### Table of crystals that contain oxygen with refractive index at 193 nm, extinction coefficient at 193 nm, onset of strong absorption and refractive index at 589 nm

Here we collect refractive index at 193 nm, extinction coefficient at 193 nm, onset of strong absorption and refractive index at 589 nm of 7 crystals that contain oxygen, each value calculated with r2SCAN (shifted to the r2SCANh gap) using VASP 6.6.1.

```
crystal  structure  refractive index at 193 nm  extinction coefficient at 193 nm  onset of absorption above 10 per μm (eV)  refractive index at 589 nm
ZnGeO3         R3c                        2.24                              0.31                                     4.893                        1.99
Ba2SnO4     I4/mmm                        2.42                              0.43                                     5.147                        1.96
VAgO3          R-3                        1.71                              1.38                                     2.773                        3.01
LiVO3          R-3                        1.89                              0.80                                     4.086                        2.45
VAuO3          R-3                        1.51                              1.42                                     2.059                        4.08
ZnSiO3         R3c                        2.14                              0.06                                     7.055                        1.84
VCuO3          R-3                        1.12                              1.26                                     1.597                        4.23
```

Reading the table by increasing refractive index at 589 nm gives the crystals in order of decreasing onset of strong absorption, entry for entry. The refractive index at 589 nm spans from 1.84 for ZnSiO3 to 4.23 for VCuO3. We follow one element down its group while the rest stays fixed: VCuO3 4.23, VAgO3 3.01, VAuO3 4.08. The refractive index at 589 nm shows no steady trend. We split the table: 4 crystals contain vanadium and average 3.44 for the refractive index at 589 nm, the remaining ones 1.93.